Calculated values of maximum zone-centre phonon frequency without LO shift and density for a set of crystals of four elements

For this table we calculated the maximum zone-centre phonon frequency without LO shift and density of 15 crystals of four elements, using PET-MAD-S 1.6 as implemented in UPET. Mean atomic masses are taken from the formulas and are not part of the calculated output.

| crystal | structure | mean atomic mass (u) | max. phonon at Γ, no LO shift (cm⁻¹) | density (g/cm³) |
|---|---|---|---|---|
| Al5SbAsP3 | R3m | 42.45 | 458.4 | 3.116 |
| K2CuBiBr6 | Fm-3m | 83.01 | 190.0 | 4.238 |
| Zn4CdSeS4 | R3m | 58.11 | 340.9 | 4.531 |
| Al2InBAs4 | Pm | 59.91 | 564.9 | 4.620 |
| Zn2Sn2AsP3 | C2 | 67.00 | 331.8 | 4.777 |
| Cs2ScCuI6 | Fm-3m | 113.57 | 186.2 | 4.845 |
| Al2GaInSb4 | Cm | 90.69 | 310.8 | 4.911 |
| Ga2In3As2P3 | Imm2 | 72.67 | 344.8 | 4.940 |
| Mg2Pb2TeSe3 | P3m1 | 103.44 | 287.2 | 5.042 |
| NbVWO8 | Cm | 41.43 | 964.2 | 5.130 |
| YGa2BN4 | P3m1 | 36.90 | 1172.0 | 5.243 |
| Ca3Ag3AsP2 | P-62m | 64.52 | 259.3 | 5.255 |
| ScAl2InN4 | P2/m | 33.72 | 709.1 | 5.579 |
| Ga2In4As3N3 | Cm | 72.13 | 513.8 | 6.138 |
| NbVBC | P3m1 | 41.67 | 690.7 | 6.580 |

As a rule of thumb for this set, the higher the maximum zone-centre phonon frequency without LO shift, the lower the mean atomic mass, with some exceptions. An example that goes the other way: the maximum zone-centre phonon frequency without LO shift of Ga2In3As2P3 (344.8 cm⁻¹) is higher than that of Ca3Ag3AsP2 (259.3 cm⁻¹), and still Ga2In3As2P3 has a higher mean atomic mass, 72.67 u compared with 64.52 u.

Ga2In4As3N3 and Zn4CdSeS4 also go against the tendency: Ga2In4As3N3 has the higher maximum zone-centre phonon frequency without LO shift of the two (513.8 cm⁻¹ against 340.9 cm⁻¹), yet its mean atomic mass is higher (72.13 u against 58.11 u). If you split the table, the 3 crystals that contain boron come to a mean maximum zone-centre phonon frequency without LO shift of 809.2 cm⁻¹, compared with 408.0 cm⁻¹ for the rest. If you sort by maximum zone-centre phonon frequency without LO shift, YGa2BN4 comes out on top with 1172.0 cm⁻¹, while Cs2ScCuI6 sits at the bottom with 186.2 cm⁻¹.